The table below lists the substitution energy, maximum gap near the Fermi level and maximum atomic spin moment of 6 point defects in crystals that contain sulfur, as calculated with r2SCAN+rVV10 in the unnamed code.

| crystal | crystal structure | defect | substitution energy (eV) | max. gap near the Fermi level (eV) | max. spin moment of an atom (μB) |
|---|---|---|---|---|---|
| SrAlGaS4 | P4/nbm | Sn-doped, cell of 28 atoms | 3.7 | 2.243 | 0.183 |
| ZrS2 | CdI2 type | Ag-doped, cell of 27 atoms | 7.4 | 0.784 | 0.197 |
| Sb2S3 | Pnma | Ni-doped, cell of 40 atoms | 0.9 | 0.355 | 0.712 |
| ZnS | R3m | Co-doped, cell of 30 atoms | 1.1 | 1.736 | 2.413 |
| SnS2 | CdI2 type | Mn-doped, cell of 27 atoms | −0.5 | 1.145 | 3.211 |
| Cu2SiS3 | Cc | Fe-doped, cell of 36 atoms | 0.5 | 0.430 | 3.426 |

In most cases, the crystals whose maximum atomic spin moment is larger are those whose substitution energy is lower. One exception is Ag-doped ZrS2. Its maximum atomic spin moment of 0.197 μB exceeds the 0.183 μB of Sn-doped SrAlGaS4, while its substitution energy, at 7.4 eV, is higher than that of Sn-doped SrAlGaS4, at 3.7 eV. The highest substitution energy in the table belongs to Ag-doped ZrS2 (7.4 eV), the lowest to Mn-doped SnS2 (−0.5 eV). The defect energies are for neutral defects, with atoms exchanged with the pure elements.